Computed shear modulus, bulk modulus and band gap across crystals of space group P3m1

This table covers 11 crystals of space group P3m1. Their shear modulus, bulk modulus and band gap come from r2SCAN+rVV10 calculations run in VASP 6.6.1.

| crystal | shear modulus (GPa) | bulk modulus (GPa) | band gap (eV) |
|---|---|---|---|
| Ga3P2N | 59.30 | 105.5 | 0.000 |
| TiSnSe4 | 19.66 | 34.6 | 0.242 |
| In3AsP2 | 32.38 | 67.7 | 0.648 |
| ZrHfSeS3 | 25.98 | 37.9 | 0.838 |
| Cd4Se3S | 14.30 | 55.5 | 1.090 |
| PtSnS4 | 26.31 | 43.0 | 1.149 |
| Ga3AsP2 | 54.40 | 84.8 | 1.627 |
| Al3AsP2 | 49.34 | 87.3 | 1.631 |
| NiH2O2 | 10.61 | 62.0 | 2.161 |
| PbI2 | 6.75 | 13.9 | 2.596 |
| PbBr2 | 7.05 | 16.3 | 2.869 |

At 105.5 GPa, the bulk modulus of Ga3P2N is the highest in the set, and at 13.9 GPa, that of PbI2 is the lowest. In most pairs, the crystal with the higher shear modulus also has the higher bulk modulus. ZrHfSeS3 and NiH2O2 run against this tendency: ZrHfSeS3 has the higher shear modulus (25.98 GPa against 10.61 GPa), yet its bulk modulus is lower, 37.9 GPa against 62.0 GPa.